Computed effective hole mass and band gap for crystals that contain selenium

With PBE in FLEUR MaX-R8.1, the effective hole mass and band gap were calculated for 6 crystals that contain selenium, and the table collects the results. All structures used here had previously been relaxed with PBE+D3(BJ). No calculation is needed for the mean atomic mass, which follows from the formula.

| crystal | hole mass (mₑ) | mean atomic mass (u) | band gap (eV) |
|---|---|---|---|
| WSeS (P-6m2) | 0.7 | 98.29 | 0.8 |
| Ga4TeSe3 (P3m1) | 0.1 | 80.43 | 0.5 |
| Al2SeS (P-6m2) | 0.5 | 41.25 | 1.2 |
| SnSeS (C2/m) | 0.7 | 76.58 | 0.7 |
| MoTeSe (P-6m2) | 0.8 | 100.84 | 0.6 |
| BiSbTeSe2 (R3m) | 0.1 | 123.26 | 0.4 |

In the table, the largest band gap belongs to Al2SeS (1.2 eV) and the smallest band gap to BiSbTeSe2 (0.4 eV). Crystals with a higher mean atomic mass tend to have a smaller band gap. An exception is WSeS: its mean atomic mass is higher than that of Ga4TeSe3 (98.29 u against 80.43 u), yet its band gap is larger (0.8 eV against 0.5 eV). The mean band gap is 0.9 eV for the 3 crystals that contain sulfur and 0.5 eV for all others.